Consider the 8 crystals that contain gallium in the table below, whose Poisson's ratio, minimum optical phonon frequency and maximum zone-centre phonon frequency without LO shift have been obtained from PET-MAD-S 1.6 calculations run in UPET.

| crystal | structure | Poisson's ratio | min. optical phonon at Γ (cm⁻¹) | max. phonon at Γ, no LO shift (cm⁻¹) |
|---|---|---|---|---|
| HfZn3Ga3 | R-3m | 0.26 | 25 | 230.6 |
| GaInBi2 | P3m1 | 0.29 | 27 | 174.7 |
| GaInBi2 | R-3m | 0.34 | 38 | 104.1 |
| Ga5Sb4As | I-4m2 | 0.24 | 50 | 247.4 |
| AlGaIn4P6 | Cm | 0.28 | 56 | 404.8 |
| AlGaSbP | P3m1 | 0.26 | 61 | 412.7 |
| Li5GaTeN2 | P4/mmm | 0.24 | 85 | 826.5 |
| NaGaS2 | I-42d | 0.37 | 88 | 371.4 |

- The minimum optical phonon frequency is highest for NaGaS2, at 88 cm⁻¹, and lowest for HfZn3Ga3, at 25 cm⁻¹.
- As a rule, though not without exceptions, a higher maximum zone-centre phonon frequency without LO shift goes together with a higher minimum optical phonon frequency in this table.
- One exception is HfZn3Ga3 compared with GaInBi2 (R-3m). Its maximum zone-centre phonon frequency without LO shift of 230.6 cm⁻¹ exceeds the 104.1 cm⁻¹ of GaInBi2 (R-3m), while its minimum optical phonon frequency of 25 cm⁻¹ is lower than the 38 cm⁻¹ of GaInBi2 (R-3m).